Using MACE, MACE-MPA-0 calculations were carried out for 15 point defects in crystals that contain carbon. The table holds their calculated outward shift of the neighbours and maximum shift of a host atom.

```
crystal    crystal structure                                                     defect  mean outward shift of neighbours (Å)  max. shift of a host atom (Å)
Hf2InC              P6_3/mmc                               In vacancy, cell of 31 atoms                                  0.00                          0.015
HfTaC2                  R-3m                        Hf-on-Ta antisite, cell of 28 atoms                                  0.03                          0.033
BaHfCCl                  R3m                               Cl vacancy, cell of 27 atoms                                  0.00                          0.038
HfTi3CN3                 R3m                        Ti-on-Hf antisite, cell of 32 atoms                                 -0.04                          0.043
TaC                rock salt                               Ta vacancy, cell of 31 atoms                                  0.04                          0.044
TaNbC2                 P-6m2        C vacancy (next to 2 Nb and 3 Ta), cell of 31 atoms                                 -0.03                          0.049
Hf7TiC4N4               Pmm2  N-on-C antisite (next to 4 Hf and 2 Ti), cell of 32 atoms                                  0.02                          0.054
TiTa2NbC4                R3m                 C vacancy (next to 6 Ta), cell of 31 atoms                                  0.03                          0.057
Si4GeC                  P3m1                        Si-on-Ge antisite, cell of 24 atoms                                 -0.04                          0.068
Hf2SnC              P6_3/mmc                               Hf vacancy, cell of 31 atoms                                  0.10                          0.101
NbSi2C3                 P3m1                        Si-on-Nb antisite, cell of 24 atoms                                 -0.15                          0.200
SiC                      R3m           Si-on-C antisite (site 3 of 5), cell of 40 atoms                                  0.25                          0.304
TiSiC2                  P3m1                         C-on-Si antisite, cell of 36 atoms                                 -0.25                          0.373
MgPbC2N4                C2/m                               Mg vacancy, cell of 31 atoms                                  0.35                          0.451
Y2CN2O2             P6_3/mmc                                C vacancy, cell of 41 atoms                                 -0.64                          0.636
```

Of all entries, the C vacancy in Y2CN2O2 gave the largest maximum shift of a host atom (0.636 Å) and the In vacancy in Hf2InC the smallest (0.015 Å). Sorting by the maximum shift of a host atom did not bring the outward shift of the neighbours into any clear order here. The mean maximum shift of a host atom was 0.047 Å for the 6 crystals that contain hafnium and 0.242 Å for all other entries.